This table reports calculated density, volume per atom and formation energy for 11 crystals of space group I-42m. The calculations used SevenNet-l3i5 in SevenNet. Calculations of this kind do not establish whether all of these crystals can be made, and some of them exist only on paper.

| crystal | density (g/cm³) | volume per atom (Å³) | formation energy (eV/atom) |
|---|---|---|---|
| Cu2HgSnSe4 | 6.2 | 25.6 | -0.281 |
| LaLuGa2O6 | 7.9 | 11.5 | -2.624 |
| La4Mn3FeSi4 | 6.1 | 20.2 | -0.552 |
| SrCaPb2O6 | 7.1 | 15.0 | -1.672 |
| KNa2SbS4 | 2.7 | 26.0 | -0.820 |
| BaSrZr2O6 | 5.6 | 14.9 | -3.225 |
| LiScZr2O6 | 4.3 | 12.9 | -2.942 |
| LaGa2BiO6 | 8.1 | 12.0 | -2.043 |
| Ce4Fe2IrRuSi4 | 7.8 | 19.2 | -0.706 |
| SrAl2SnO6 | 5.6 | 10.6 | -2.438 |
| SrCaTi2O6 | 4.5 | 11.9 | -3.130 |

Among the entries, the largest volume per atom belongs to KNa2SbS4, at 26.0 Å³, and the smallest to SrAl2SnO6, at 10.6 Å³. In most cases, the formation energy is higher where the volume per atom is larger. The tendency does not hold for BaSrZr2O6 relative to SrAl2SnO6: with 14.9 Å³ against 10.6 Å³, BaSrZr2O6 has the larger volume per atom, but its formation energy of -3.225 eV/atom is lower than that of SrAl2SnO6, -2.438 eV/atom. For SrCaPb2O6 and BaSrZr2O6, the volume per atom is almost the same (15.0 Å³ versus 14.9 Å³), whereas the formation energy differs distinctly (-1.672 eV/atom versus -3.225 eV/atom). Separating the 7 crystals that contain oxygen from the others gives mean volume per atom values of 12.7 Å³ and 22.8 Å³, respectively.